# Crystals of space group C2/m that contain iridium: Fermi velocity and density of states near the Fermi level

Calculated Fermi velocity and density of states near the Fermi level (method PBEsol, code Quantum ESPRESSO) are tabulated for 8 crystals of space group C2/m that contain iridium. No calculation is involved in the mean atomic mass. It is fixed by the formula.

| crystal | mean Fermi velocity (×10⁵ m/s) | mean atomic mass (u) | DOS within 0.2 eV of the Fermi level (states/eV per atom) |
|---|---|---|---|
| Mn2CoIr | 2.783 | 90.26 | 1.471 |
| Pd2RhIr | 3.419 | 126.99 | 1.468 |
| AgPt2Ir | 2.752 | 172.56 | 1.350 |
| AgIrRu2 | 3.001 | 125.56 | 1.329 |
| CoIr | 3.580 | 125.58 | 1.258 |
| RhIr3 | 5.683 | 169.89 | 0.969 |
| Cu3Ir | 3.773 | 95.71 | 0.679 |
| Cu2AgIr | 3.987 | 106.80 | 0.664 |

Crystals with a higher Fermi velocity tend to have a lower density of states near the Fermi level. Compare Mn2CoIr and AgPt2Ir: Fermi velocity 2.783 ×10⁵ m/s and 2.752 ×10⁵ m/s, density of states near the Fermi level 1.471 states/eV per atom and 1.350 states/eV per atom. Despite the higher Fermi velocity, Mn2CoIr has the higher density of states near the Fermi level. Mn2CoIr marks the upper end of the density of states near the Fermi level range with 1.471 states/eV per atom, and Cu2AgIr the lower end with 0.664 states/eV per atom.